Calculations with PBEsol in Quantum ESPRESSO give the density of states near the Fermi level, mean nearest-neighbour distance and density of 6 crystals of space group P3m1, collected in the table below. Unlike the other columns, the mean atomic mass needs no calculation, since the formula alone fixes it.

| crystal | DOS within 0.2 eV of the Fermi level (states/eV per atom) | mean atomic mass (u) | mean nearest-neighbour distance (Å) | density (g/cm³) |
|---|---|---|---|---|
| ZrMoN2 | 0.524 | 53.80 | 2.21 | 8.209 |
| Ni2PCl | 0.922 | 45.95 | 2.15 | 5.194 |
| GaIn2BiP2 | 0.046 | 95.05 | 2.51 | 5.776 |
| Zr2NbCN2 | 0.310 | 52.56 | 2.24 | 7.541 |
| InB3N4 | 0.126 | 25.41 | 1.60 | 5.367 |
| In2Cu2Au | 0.255 | 110.74 | 2.58 | 10.567 |

By and large, the larger the mean nearest-neighbour distance, the higher the mean atomic mass. The tendency has exceptions, among them Zr2NbCN2 and ZrMoN2. Although the mean nearest-neighbour distance of Zr2NbCN2 is larger, at 2.24 Å against 2.21 Å, its mean atomic mass is lower: 52.56 u against 53.80 u. Looking at mean nearest-neighbour distance alone, In2Cu2Au leads with 2.58 Å, and InB3N4 trails with 1.60 Å.